Table of net spin moment per atom, transverse speed of sound, density and elastic constant C11 for crystals that contain palladium

The table lists the net spin moment per atom, transverse speed of sound, density and elastic constant C11 of 6 crystals that contain palladium, calculated with r2SCAN in the unnamed plane-wave code.

\begin{tabular}{lrrrr}
\hline
crystal & net moment per atom (μB) & transverse speed of sound (km/s) & density (g/cm³) & C11 (GPa) \\
\hline
Mn4Co3Pd (P4/mmm) & 2.2 & 3.4 & 8.421 & 281.3 \\
MnPdSb (half-Heusler) & 1.4 & 1.9 & 7.866 & 128.1 \\
FeNiPd2 (P4/mmm) & 1.2 & 2.8 & 10.239 & 265.1 \\
MnFePd6 (Fm-3m) & 1.2 & 2.5 & 10.660 & 228.7 \\
CrPd4 (I4/m) & 0.7 & 2.1 & 10.695 & 219.8 \\
Ni7Pd (Fm-3m) & 0.7 & 3.2 & 9.602 & 283.8 \\
\hline
\end{tabular}

Where the elastic constant C11 is higher, the transverse speed of sound is usually higher too. Compare Ni7Pd and Mn4Co3Pd: the elastic constant C11 is 283.8 GPa for Ni7Pd and 281.3 GPa for Mn4Co3Pd, yet the transverse speed of sound of Ni7Pd, 3.2 km/s, is lower than that of Mn4Co3Pd, 3.4 km/s. Of all entries, Ni7Pd has the highest elastic constant C11, 283.8 GPa, and MnPdSb the lowest, 128.1 GPa.